Calculations with PBEsol in VASP were carried out for 9 aluminium vacancies. The table lists the resulting defect formation energy and maximum atomic spin moment.

| crystal | crystal structure | defect | defect formation energy (eV) | max. spin moment of an atom (μB) |
|---|---|---|---|---|
| AlN | wurtzite | Al vacancy, +1% biaxial strain in the (0001) plane, cell of 35 atoms | 9.571 | 0.41 |
| LuAl3O6 | R3 | Al vacancy (site 2 of 3), cell of 39 atoms | 11.359 | 0.35 |
| Al3GaO6 | R3 | Al vacancy (site 1 of 3), cell of 39 atoms | 12.225 | 0.34 |
| AlGaO3 | R32 | Al vacancy, cell of 39 atoms | 12.218 | 0.32 |
| AlInO3 | R3c | Al vacancy, cell of 39 atoms | 12.434 | 0.30 |
| Al3InO6 | R3 | Al vacancy (site 2 of 3), cell of 39 atoms | 12.019 | 0.30 |
| LaYAl2O6 | Imm2 | Al vacancy, cell of 39 atoms | 12.323 | 0.29 |
| Al2GaInP4 | R3m | Al vacancy (site 2 of 2), cell of 31 atoms | 4.722 | 0.19 |
| GaAlP2 | P3m1 | Al vacancy, cell of 35 atoms | 4.851 | 0.18 |

The upper end of the defect formation energy range was 12.434 eV, for the Al vacancy in AlInO3. The lower end was 4.722 eV, for the Al vacancy in Al2GaInP4. Across these crystals, the defect formation energy gave no useful indication of the maximum atomic spin moment.

Defect energies were computed for neutral defects, with atoms exchanged against the pure elements.